The table below lists the volume per atom and band gap of 6 crystals that contain tungsten. All values were calculated with PBE+D3(BJ) using the unnamed plane-wave code.

| crystal | structure | volume per atom (Å³) | band gap (eV) |
|---|---|---|---|
| WSi2 | P6_222 | 13.2 | 0.14 |
| WSe2 | 2H-MoS2 type | 19.8 | 0.87 |
| WS2 | P2_1 | 18.2 | 0.00 |
| W2N | P4/mmm | 12.2 | 0.00 |
| WS2 | Pmc2_1 | 18.0 | 0.00 |
| WSe2 | C2 | 21.7 | 1.35 |

The band gap and the volume per atom are broadly related in the same sense, a larger band gap usually going with a larger volume per atom. An exception is provided by WSi2 and WS2 (P2_1). The band gap is larger for WSi2, at 0.14 eV compared with 0.00 eV, yet the volume per atom of WSi2 is smaller, at 13.2 Å³ compared with 18.2 Å³.